This table gives calculated values of the elastic constant C44, transverse speed of sound and shear modulus for 8 crystals that contain cadmium. The calculations used CHGNet 0.3.0 and were carried out in the chgnet package. Unlike the other quantities, the mean atomic mass is determined by the formula alone and was not calculated.

| crystal | structure | C44 (GPa) | mean atomic mass (u) | transverse speed of sound (km/s) | shear modulus (GPa) |
|---|---|---|---|---|---|
| ZnCd3Se4 | P-43m | 5 | 89.8 | 0.98 | 5 |
| Mg3Cd | Cu3Au type | 10 | 46.3 | 1.44 | 7 |
| CdCo4HgO8 | F-43m | 26 | 48.3 | 1.55 | 17 |
| HfCd2 | cubic Laves | 32 | 134.4 | 1.66 | 29 |
| Cd5CoO6 | P3m1 | 22 | 59.7 | 1.91 | 22 |
| MgCdCo4O6 | P3m1 | 16 | 39.0 | 1.95 | 19 |
| CaCdCo4O8 | F-43m | 36 | 36.9 | 1.97 | 21 |
| MgCd2CoO4 | R3m | 17 | 46.5 | 2.04 | 22 |

The shear modulus ranges from 5 GPa for ZnCd3Se4 to 29 GPa for HfCd2. A higher shear modulus is, for the most part, accompanied by a higher transverse speed of sound. HfCd2 and CaCdCo4O8 do not follow the tendency. The shear modulus is 29 GPa for HfCd2 and 21 GPa for CaCdCo4O8, so higher for HfCd2, while the transverse speed of sound of HfCd2 (1.66 km/s) is lower than that of CaCdCo4O8 (1.97 km/s).